**Crystals that contain indium and their volume per atom, formation energy and density of states near the Fermi level**

The volume per atom, formation energy and density of states near the Fermi level given here for 6 crystals that contain indium are calculated values, obtained with MS-B86bl in VASP 6.6.1.

```
crystal             volume per atom (Å³)  formation energy (eV/atom)  DOS within 0.2 eV of the Fermi level (states/eV per atom)
ZrInNi4 (F-43m)                     13.5                      −0.402                                                      0.815
InAs (rock salt)                    23.1                      −0.043                                                      0.567
InAs (NiAs type)                    23.4                       0.004                                                      0.387
AlIn3Sb3N (P3m1)                    28.9                       0.196                                                      0.170
In4Bi3Sb (I4mm)                     29.8                       0.001                                                      0.253
Ga2InBi2As (I-4m2)                  31.2                      −0.022                                                      0.117
```

- Among the crystals listed, ZrInNi4 has the highest density of states near the Fermi level, at 0.815 states/eV per atom, and Ga2InBi2As the lowest, at 0.117 states/eV per atom.
- A higher density of states near the Fermi level is in general accompanied by a smaller volume per atom.
- The tendency is not followed by In4Bi3Sb and AlIn3Sb3N. Although the density of states near the Fermi level of In4Bi3Sb is higher (0.253 states/eV per atom against 0.170 states/eV per atom), its volume per atom is larger than that of AlIn3Sb3N (29.8 Å³ against 28.9 Å³).